For 10 crystals that contain molybdenum, the density, Fermi velocity and formation energy were calculated with PBE, using VASP 6.6.1. The results are collected in the table that follows. No calculation was needed for the mean atomic mass, which is fixed by the composition of each crystal.

| crystal | structure | mean atomic mass (u) | density (g/cm³) | mean Fermi velocity (×10⁵ m/s) | formation energy (eV/atom) |
|---|---|---|---|---|---|
| CrMoN2 | Pmm2 | 43.99 | 7.94 | 3.4 | −0.39 |
| NbMoCN | P4/mmm | 53.72 | 8.34 | 5.1 | −0.38 |
| CoMoP2 | P-3m1 | 54.21 | 6.80 | 3.9 | −0.60 |
| AlCuMo2 | P4/mmm | 70.61 | 8.00 | 5.6 | 0.00 |
| TiMoGe | R3m | 72.15 | 6.73 | 3.0 | 0.05 |
| HfMoCN | R3m | 75.11 | 11.15 | 5.1 | −0.78 |
| WMoN2 | P-3m1 | 76.95 | 12.57 | 7.2 | −0.31 |
| MoAs | NiAs type | 85.44 | 8.66 | 5.0 | −0.19 |
| ReMo | R-3m | 141.08 | 15.16 | 6.3 | 0.21 |
| ReMo | Cmmm | 141.08 | 15.22 | 6.9 | 0.10 |

Of all the entries, WMoN2 shows the highest Fermi velocity and TiMoGe the lowest: 7.2 ×10⁵ m/s against 3.0 ×10⁵ m/s. Read row by row, the table suggests that the density mostly follows the Fermi velocity upward. One departure from the rule concerns AlCuMo2 and MoAs. Although AlCuMo2 has the higher Fermi velocity (5.6 ×10⁵ m/s, compared with 5.0 ×10⁵ m/s), its density of 8.00 g/cm³ is lower than the 8.66 g/cm³ of MoAs.